### Minimum optical phonon frequency and transverse speed of sound across crystals of space group Imm2

Take 11 crystals of space group Imm2. Their minimum optical phonon frequency and transverse speed of sound were worked out with MACE-MPA-0 in MACE, and that is what the table shows.

| crystal | min. optical phonon at Γ (cm⁻¹) | transverse speed of sound (km/s) |
|---|---|---|
| Fe3CoB4 | 183.7 | 4.813 |
| V2SiSnO8 | 98.1 | 4.476 |
| ZnSiO3 | 100.9 | 4.292 |
| Ta3As2P | 92.7 | 3.225 |
| Mg2Zn3O5 | 82.8 | 3.191 |
| TaNb3C4 | 114.3 | 3.060 |
| Zn6CuO7 | 47.1 | 2.492 |
| MgZnCdO3 | 78.6 | 2.488 |
| Ga5Sb4As | 46.0 | 2.215 |
| Na2In2SeO3 | 68.5 | 1.995 |
| In3Ag2Au3Pd4 | 53.5 | 1.544 |

If you run down the column, Fe3CoB4 has the highest minimum optical phonon frequency at 183.7 cm⁻¹, and Ga5Sb4As has the lowest at 46.0 cm⁻¹. There is a tendency here: where the transverse speed of sound is higher, the minimum optical phonon frequency is usually higher too. An exception is V2SiSnO8: its transverse speed of sound is higher than that of TaNb3C4 (4.476 km/s against 3.060 km/s), yet its minimum optical phonon frequency is lower (98.1 cm⁻¹ against 114.3 cm⁻¹).